### Values of minimum direct gaps obtained for crystals of three elements

Calculations with GLLB-SC in GPAW 26.7.0 gave the minimum direct gaps of 7 crystals of three elements, which are collected in the table below. The crystal structures had been relaxed with r2SCAN before these calculations were made. No calculation was needed for the mean atomic mass, which was derived from the formula of each crystal.

| crystal | structure | mean atomic mass (u) | minimum direct gap (eV) |
|---|---|---|---|
| CdSnP2 | I-42d | 73.3 | 1.053 |
| MgZnSe2 | R-3m | 61.9 | 1.527 |
| ZnCd5S6 | Cm | 68.3 | 2.405 |
| HfSiC2 | R3m | 57.6 | 2.492 |
| MgCd2S3 | Imm2 | 57.6 | 3.346 |
| ZrHfO4 | P-42_1m | 55.6 | 6.829 |
| ZnBe2Cl6 | C222 | 32.9 | 7.795 |

The largest minimum direct gap in the table was that of ZnBe2Cl6 (7.795 eV), and the smallest was that of CdSnP2 (1.053 eV). The table showed a tendency for the minimum direct gap to be smaller in crystals where the mean atomic mass was higher. One exception was ZnCd5S6, whose mean atomic mass of 68.3 u was higher than the 61.9 u of MgZnSe2, while its minimum direct gap, 2.405 eV, was larger than that of MgZnSe2, 1.527 eV. For the 3 crystals in the table that contain cadmium, the minimum direct gap averaged 2.268 eV. The remaining crystals averaged 4.661 eV.